**Results for crystals that contain nitrogen: density and volume per atom**

This table holds calculated density and volume per atom for 8 crystals that contain nitrogen. The calculations used PBEsol and were run in Quantum ESPRESSO 7.5. The mean atomic mass is not a calculated result. It follows from the formula.

```
crystal     structure  density (g/cm³)  mean atomic mass (u)  volume per atom (Å³)
Ti2Ta4N3         C2/m             12.5                 95.73                 12.67
Zr3Hf4N7         R-3m             11.1                 77.55                 11.56
Ta2NbCr3N6       P31m              8.4                 57.90                 11.39
TiCo3N          Pm-3m              7.7                 47.73                 10.34
GaInB2N4           Cm              5.9                 32.77                  9.27
ZrSi4GeN8          Pm              3.9                 27.73                 11.83
Sc2AlN3          C2/m              4.3                 26.49                 10.25
AlB2N3         Cmc2_1              3.5                 15.10                  7.19
```

- Where the mean atomic mass is higher, the density is mostly higher too.
- ZrSi4GeN8 and Sc2AlN3 go against this tendency. ZrSi4GeN8 has the higher mean atomic mass of the two (27.73 u against 26.49 u). Yet its density is lower: 3.9 g/cm³ against 4.3 g/cm³.
- Density equals mean atomic mass over volume per atom. For ZrSi4GeN8 the mass is larger, but the volume per atom is also larger: 11.83 Å³ compared with 10.25 Å³ for Sc2AlN3. The volume wins, so ZrSi4GeN8 is less dense.
- For Ti2Ta4N3 the density is 12.5 g/cm³, the highest value here. For AlB2N3 it is 3.5 g/cm³, the lowest value.